Computed values of densities of states near the Fermi level: crystals that contain niobium

Listed below are 8 crystals that contain niobium with their densities of states near the Fermi level, as obtained from PW91 calculations in GPAW. The crystal structures were relaxed beforehand with PBEsol. Unlike the other quantities, the mean atomic mass requires no calculation beyond the formula.

```
crystal     structure  DOS within 0.2 eV of the Fermi level (states/eV per atom)  mean atomic mass (u)
Nb3Pt           Pm-3n                                                       1.22                118.45
Hf3NbAlSi3         Pm                                                       0.25                 92.45
Li2TaNbS6         R-3                                                       0.05                 48.01
TiNbAl3Ni3        R3m                                                       0.35                 49.72
TaNbAl6          C2/m                                                       0.13                 54.47
TaNbMo3            Cm                                                       0.54                112.34
ZrNbN2         P4/mmm                                                       0.45                 53.04
NbCoIrRu         Pmmm                                                       0.80                111.28
```

A higher density of states near the Fermi level mostly goes with a higher mean atomic mass in this set. An exception is TiNbAl3Ni3: its density of states near the Fermi level is higher than that of TaNbAl6 (0.35 states/eV per atom against 0.13 states/eV per atom), but its mean atomic mass is lower (49.72 u against 54.47 u).

Likewise, ZrNbN2 has a higher density of states near the Fermi level than Hf3NbAlSi3 (0.45 states/eV per atom and 0.25 states/eV per atom), but a lower mean atomic mass (53.04 u and 92.45 u). The density of states near the Fermi level is highest for Nb3Pt (1.22 states/eV per atom) and lowest for Li2TaNbS6 (0.05 states/eV per atom). Splitting the table into the 3 crystals that contain tantalum and the rest gives a mean density of states near the Fermi level of 0.24 states/eV per atom for the first group and 0.61 states/eV per atom for the second. Whether each of these crystals can be synthesized is not established by these calculations, and some are known only as hypothetical structures.